This table gives density of states near the Fermi level and defect formation energy for 9 point defects in crystals that contain bismuth, all values calculated with PBE in VASP.

```
crystal    crystal structure                                      defect  DOS within 0.4 eV of the Fermi level (states/eV per atom)  defect formation energy (eV)
La4BiSb                 I4mm                Bi vacancy, cell of 29 atoms                                                       1.33                         3.745
La5Bi3              P6_3/mcm            B interstitial, cell of 33 atoms                                                       1.01                         0.040
Sc2GaBi3               P-6m2  Bi vacancy (7-fold site), cell of 23 atoms                                                       0.60                         0.897
Pd2BiSb                P-6m2           Sb interstitial, cell of 33 atoms                                                       0.48                         1.620
CuAuSnBi                P3m1         Sn-on-Cu antisite, cell of 36 atoms                                                       0.39                         0.764
GaBBi2                  P3m1           Ga interstitial, cell of 37 atoms                                                       0.28                         1.244
CaAg4Bi2                R-3m         Ca-on-Bi antisite, cell of 28 atoms                                                       0.23                         0.204
Al4Bi2SbP               P3m1                 P vacancy, cell of 31 atoms                                                       0.19                         2.849
BaBiO3                  C2/m            C interstitial, cell of 31 atoms                                                       0.04                         1.103
```

The table shows no clear relation between density of states near the Fermi level and defect formation energy. The density of states near the Fermi level ranges from 0.04 states/eV per atom for the C interstitial in BaBiO3 to 1.33 states/eV per atom for the Bi vacancy in La4BiSb. Each defect is neutral, and its energy assumes that atoms are exchanged with the pure elements.